Table of volumes per atom, crystals of three elements

Calculated volumes per atom for 14 crystals of three elements follow. Method: PBE+U, program: VASP. Mean atomic mass follows directly from composition and needs no calculation.

| crystal | volume per atom (Å³) | mean atomic mass (u) |
|---|---|---|
| Co11CuO16 (P2/m) | 9.7 | 34.56 |
| Mn7CdO12 (Im-3) | 10.5 | 34.45 |
| CaV2O6 (Fm-3m) | 11.7 | 26.44 |
| K2Co6O7 (Pnnm) | 13.5 | 36.25 |
| PrFe2F8 (Fmm2) | 13.5 | 36.78 |
| Na4Co3O6 (Cm) | 14.5 | 28.06 |
| CaCoF5 (C2/c) | 14.6 | 27.71 |
| CrCu4F7 (R3m) | 14.9 | 36.60 |
| K2VF6 (Cmcm) | 15.5 | 27.01 |
| V2In4O9 (Pbam) | 16.1 | 47.01 |
| Eu2Mn9Ru5 (I-42m) | 16.1 | 81.48 |
| Cs2VF6 (Cmcm) | 19.6 | 47.86 |
| Eu4Dy6Si17 (Imm2) | 21.1 | 76.31 |
| EuTl3Si7 (R-3c) | 27.2 | 87.43 |

The table shows a tendency for mean atomic mass to follow volume per atom. Crystals with a larger volume per atom mostly have a higher mean atomic mass. An exception: K2VF6 has a larger volume per atom than K2Co6O7 (15.5 Å³, 13.5 Å³), while its mean atomic mass of 27.01 u is lower than the 36.25 u of K2Co6O7. Volume per atom ranges from 9.7 Å³ for Co11CuO16 to 27.2 Å³ for EuTl3Si7.